**Crystals that contain zinc: density, mean nearest-neighbour distance and band gap**

The calculations used LDA in SIESTA 5.4.2 and cover 8 crystals that contain zinc. For each, the table gives the density, mean nearest-neighbour distance and band gap. LDA usually gives volumes slightly smaller than measured ones. The calculated densities are therefore slightly too high.

| crystal | structure | density (g/cm³) | mean nearest-neighbour distance (Å) | band gap (eV) |
|---|---|---|---|---|
| Ca4Mg7Zn | Amm2 | 2.19 | 3.0778 | 0.00 |
| ZrZnAg2 | Heusler | 9.36 | 2.7784 | 0.00 |
| ZnAg | P4/mmm | 9.88 | 2.6647 | 0.00 |
| Zn2Hg3Pb3Se8 | Cmm2 | 6.87 | 2.5833 | 0.36 |
| ZnSe2 | Pa-3 | 6.06 | 2.4974 | 0.71 |
| ZnHgSe2 | R3m | 6.99 | 2.4905 | 0.00 |
| MgZnCl4 | C2/m | 3.13 | 2.4524 | 4.59 |
| ZnCdSeS | P3m1 | 5.21 | 2.4253 | 0.69 |

The band gap mostly decreases as the mean nearest-neighbour distance increases, so a larger mean nearest-neighbour distance usually means a smaller band gap. The tendency does not hold for Zn2Hg3Pb3Se8 and ZnHgSe2. Although Zn2Hg3Pb3Se8 has a larger mean nearest-neighbour distance, 2.5833 Å compared with 2.4905 Å, its band gap of 0.36 eV is larger than the 0.00 eV of ZnHgSe2.